# Formation energy and band gap for a set of crystals that contain lutetium

Calculations with r2SCAN in GPAW 26.7.0 give the formation energy and band gap of the 8 crystals that contain lutetium listed here. The mean atomic mass in the table is not a result of the calculations but follows directly from the chemical formula.

```json
[
  {"crystal": "Lu3ScOs8", "structure": "P3m1", "formation energy (eV/atom)": -0.425, "band gap (eV)": 0.000, "mean atomic mass (u)": 174.31},
  {"crystal": "Lu2Ga8Co", "structure": "P4/mmm", "formation energy (eV/atom)": -0.477, "band gap (eV)": 0.000, "mean atomic mass (u)": 87.88},
  {"crystal": "LuTaO4", "structure": "C2/m", "formation energy (eV/atom)": -3.446, "band gap (eV)": 4.279, "mean atomic mass (u)": 69.99},
  {"crystal": "LaLu4Sc3S12", "structure": "Pm", "formation energy (eV/atom)": -2.237, "band gap (eV)": 2.046, "mean atomic mass (u)": 67.92},
  {"crystal": "Lu2MgO4", "structure": "I4/mmm", "formation energy (eV/atom)": -3.285, "band gap (eV)": 3.922, "mean atomic mass (u)": 62.61},
  {"crystal": "LuZrNO2", "structure": "Pmma", "formation energy (eV/atom)": -2.584, "band gap (eV)": 1.440, "mean atomic mass (u)": 62.44},
  {"crystal": "LuAlO3", "structure": "P6_3/mmc", "formation energy (eV/atom)": -3.517, "band gap (eV)": 4.198, "mean atomic mass (u)": 49.99},
  {"crystal": "LaLuB12", "structure": "Fm-3m", "formation energy (eV/atom)": -0.478, "band gap (eV)": 0.000, "mean atomic mass (u)": 31.69}
]
```

Grouping the table shows a mean band gap of 3.460 eV among the 4 crystals that contain oxygen and of 0.511 eV among the remainder. On the whole, the crystals whose formation energy is higher are those whose band gap is smaller. The trend does not hold everywhere. Compared with LuAlO3, LuTaO4 has a higher formation energy (-3.446 eV/atom against -3.517 eV/atom), but its band gap is larger (4.279 eV against 4.198 eV).